**Crystals that contain calcium compared by minimum direct gaps**

For 8 crystals that contain calcium, the minimum direct gaps below were calculated with PBEsol in FLEUR. Crystal structures come from a prior relaxation with PBE. Unlike the other columns, the mean atomic mass follows directly from the formula.

| crystal | minimum direct gap (eV) | mean atomic mass (u) |
|---|---|---|
| Ca3ZnO4 (Pm-3m) | 0.99 | 31 |
| CaZrO3 (cubic perovskite) | 3.56 | 36 |
| SrCaZrTiO6 (F-43m) | 2.38 | 36 |
| Ca2Zn2SeS3 (P3m1) | 1.48 | 48 |
| CaSn2PbO6 (Pmm2) | 1.85 | 58 |
| Ca4BiPO (I4mm) | 1.17 | 59 |
| BaCaHf2O6 (Pmm2) | 3.76 | 63 |
| CaBi2O4 (Cmcm) | 1.36 | 75 |

There is no evident relation between mean atomic mass and minimum direct gap in these data. The largest minimum direct gap belongs to BaCaHf2O6, the smallest to Ca3ZnO4.